### A table of density of states near the Fermi level and maximum atomic spin moment for point defects in crystals that contain cobalt

Each of the 7 point defects in crystals that contain cobalt in this table has its density of states near the Fermi level and maximum atomic spin moment from an r2SCAN calculation run in the unnamed plane-wave code. The atomic positions and cell shapes were taken from PBEsol relaxations done beforehand.

```
crystal,crystal structure,defect,DOS within 0.4 eV of the Fermi level (states/eV per atom),max. spin moment of an atom (μB)
CoCuAg,P3m1,11.1% Mn,0.50,3.8
Mn2Fe2CoNi11,Pmmm,"Cu-doped, cell of 32 atoms",0.63,3.5
Fe2CoNiB2,Fmm2,"C interstitial, cell of 37 atoms",0.59,2.3
Ti2Al3Co3,R3m,16.7% Cd,0.87,2.2
Co4Cu3,P3m1,16.7% Ni,0.65,1.9
Co3Ru2Si5,P4/mmm,"Co-on-Si antisite (site 3 of 3), cell of 40 atoms",0.29,1.6
ZrTiCoSi2,I-4m2,"Hf-doped, cell of 25 atoms",0.58,1.2
```

- In this table, density of states near the Fermi level and maximum atomic spin moment show no clear relation.
- No other crystal in the table reaches the density of states near the Fermi level of Ti2Al3Co3 with 16.7% Cd, 0.87 states/eV per atom, and none falls below that of the Co-on-Si antisite in Co3Ru2Si5, 0.29 states/eV per atom.
- The C interstitial in Fe2CoNiB2 and Hf-doped ZrTiCoSi2 have nearly the same density of states near the Fermi level, 0.59 states/eV per atom and 0.58 states/eV per atom, yet their maximum atomic spin moments differ clearly: 2.3 μB against 1.2 μB.